### Density of states near the Fermi level and work function of films with (010) faces

The table lists the density of states near the Fermi level and work function of 8 films with (010) faces, all calculated with revPBE in GPAW 26.7.0. The calculations use crystal structures that had already been relaxed with another method, PBE.

| crystal | crystal structure | film | DOS within 0.2 eV of the Fermi level (states/eV per atom) | work function (eV) |
|---|---|---|---|---|
| TiTa3(010) | Cmmm | 9.3 Å | 1.8 | 4.6 |
| VPt2(010) | Immm | 7.6 Å | 1.1 | 4.6 |
| NbIrGe(010) | Pnma | 5.9 Å | 0.8 | 4.5 |
| TiSi(010) | Cmmm | 6.3 Å | 0.7 | 3.4 |
| HfTiSi2(010) | P2_1/m | 3.7 Å | 0.7 | 4.1 |
| VSi(010) | Amm2 | 6.0 Å | 0.7 | 3.9 |
| TiAlAs(010) | Fdd2 | 11.1 Å | 0.7 | 3.7 |
| Zn2CrTe3(010) | Imm2 | 19.8 Å | 0.4 | 4.7 |

Among these crystals, Zn2CrTe3(010) has the lowest density of states near the Fermi level, 0.4 states/eV per atom, and TiTa3(010) the highest, 1.8 states/eV per atom. In this table, the density of states near the Fermi level and the work function show no clear relation to each other.